We ran PET-OMat-S+D3(BJ) calculations in UPET for 18 crystals that contain aluminium. The table shows the resulting elastic constant C44, Poisson's ratio and estimated Vickers hardness.

```
crystal,structure,C44 (GPa),Poisson's ratio,estimated Vickers hardness (GPa)
InAlN2,P3m1,67.8,0.281,12
Al2GaP2N,I-4m2,75.4,0.258,9
Al6GaP7,I-4m2,62.3,0.267,7
Al4AsP3,P-4m2,58.1,0.276,7
Al2Ga4As3P3,P3m1,35.2,0.259,6
Al2AsP,P3m1,35.0,0.276,6
Al3As2P,P6_3mc,34.4,0.274,6
Al4GaAs4P,R3m,36.2,0.266,6
Al4As3P,R3m,35.8,0.272,6
GaAlAs2,R3m,35.3,0.260,6
AlGaIn2P4,P-4m2,49.0,0.288,6
Al5Sb2P3,I-4m2,45.2,0.288,5
Al2InAs2N,I-4m2,38.9,0.324,5
AlInAs2,P-4m2,40.8,0.290,5
AlGa2In3As6,P3m1,24.6,0.292,4
AlIn3Sb3P,R3m,19.4,0.296,4
AlIn3Sb3As,R3m,18.2,0.301,3
InAlSb2,P3m1,18.0,0.305,3
```

Crystals with a higher estimated Vickers hardness mostly have a lower Poisson's ratio. Compare InAlN2 and Al2Ga4As3P3. InAlN2 has a higher estimated Vickers hardness (12 GPa, against 6 GPa for Al2Ga4As3P3), but a higher Poisson's ratio (0.281, against 0.259). Crystals that contain indium (8 of them) average 0.297 in Poisson's ratio, the rest 0.270. Of all crystals here, Al2InAs2N has the highest Poisson's ratio (0.324) and Al2GaP2N the lowest Poisson's ratio (0.258).